## Films with (001) faces that contain niobium: work function, mean nearest-neighbour distance and density of states near the Fermi level

The table lists work function, mean nearest-neighbour distance and density of states near the Fermi level for 8 films with (001) faces that contain niobium, calculated with PBE in Quantum ESPRESSO.

```
crystal	crystal structure	film	work function (eV)	mean nearest-neighbour distance (Å)	DOS within 0.2 eV of the Fermi level (states/eV per atom)
Ta2NbSi3Ge3(001)	C2	20.1 Å	4.30	2.6106	0.6
TiNbO4(001)	P2_1/c	7.6 Å	4.03	1.9071	0.4
Zr3Nb2C5(001)	–	12 Å, Nb at the surface	3.82	2.1984	0.2
Hf3Nb2C5(001)	–	12 Å, Nb at the surface	3.70	2.1933	0.2
Nb3Mo4(001)	C2/m	7.1 Å	3.65	2.6618	1.1
NbC(001)	rock salt	9.0 Å	3.60	2.1443	0.4
Nb(001)	bcc	21.5 Å	3.60	2.8208	1.3
Ti2Nb5(001)	–	12 Å, Ti at the surface	3.33	2.8088	1.3
```

The mean density of states near the Fermi level is 0.3 states/eV per atom among the 3 crystals that contain carbon and 0.9 states/eV per atom among the others. A higher density of states near the Fermi level tends to go with a larger mean nearest-neighbour distance, with some exceptions. Compared with Zr3Nb2C5(001), TiNbO4(001) has the higher density of states near the Fermi level (0.4 states/eV per atom against 0.2 states/eV per atom), yet its mean nearest-neighbour distance of 1.9071 Å is smaller than the 2.1984 Å of Zr3Nb2C5(001).